Table of crystals of space group R3 that contain sulfur with band gaps

We calculate band gaps for 6 crystals of space group R3 that contain sulfur with rev-vdW-DF2, running VASP, and list the results below. We take structures that were relaxed beforehand with r2SCAN+D3(BJ), not with the method of these calculations. The mean atomic mass is not a calculated result. It follows directly from the formula.

| crystal | mean atomic mass (u) | band gap (eV) |
|---|---|---|
| Hf3SeS5 | 86.1 | 0.920 |
| Sn3SeS5 | 66.2 | 1.200 |
| Nb3SeS5 | 57.6 | 0.000 |
| Zr3SeS5 | 57.0 | 0.745 |
| ZrHfTiS6 | 56.7 | 0.485 |
| Ti3SeS5 | 42.5 | 0.000 |

We see a general tendency for a larger band gap to go with a higher mean atomic mass. Not every pair follows the pattern. For ZrHfTiS6 and Nb3SeS5, the band gaps are 0.485 eV and 0.000 eV, so ZrHfTiS6 has the larger band gap, yet the mean atomic masses are 56.7 u and 57.6 u, and the mean atomic mass of ZrHfTiS6 is the lower one. The band gap climbs steadily down the group: Ti3SeS5 0.000 eV, Zr3SeS5 0.745 eV, Hf3SeS5 0.920 eV. Only one element differs between neighbours.